### Computed density and volume per atom for crystals that contain silicon

The table lists the density and volume per atom of 10 crystals that contain silicon, all calculated with r2SCAN+rVV10 in the unnamed plane-wave code.

\begin{tabular}{lrrr}
\hline
crystal & structure & density (g/cm³) & volume per atom (Å³) \\
\hline
HfSi2C3 & P3m1 & 6.59 & 11.37 \\
V2Co4Si3Ge & Amm2 & 6.45 & 12.74 \\
Ni5Pt2IrSi8 & Pm & 8.84 & 12.93 \\
CoPtSi2 & Pmc2\_1 & 9.84 & 13.09 \\
Si3GeSn2C4 & R3m & 5.10 & 14.42 \\
Si3Ge2SnC6 & P-62m & 3.72 & 15.64 \\
SiGe & P-6m2 & 3.95 & 21.17 \\
SiS2 & P2\_1/c & 2.23 & 22.87 \\
BaSrSi4 & C222\_1 & 3.86 & 24.16 \\
SiSn & Imm2 & 4.30 & 28.35 \\
\hline
\end{tabular}

Among these crystals, SiSn has the largest volume per atom, at 28.35 Å³, while HfSi2C3 has the smallest, at 11.37 Å³. In general, a larger volume per atom goes with a lower density in this table.

An exception is SiSn against Si3Ge2SnC6: SiSn has the larger volume per atom of the two (28.35 Å³ against 15.64 Å³), yet its density of 4.30 g/cm³ is higher than that of Si3Ge2SnC6 (3.72 g/cm³). Compared with Si3Ge2SnC6, SiSn has the larger volume per atom but is still denser, since its atoms are heavier on average (73 u against 35 u). Of the entries, 3 contain carbon, and their mean volume per atom is 13.81 Å³, compared with 19.33 Å³ for the remaining crystals.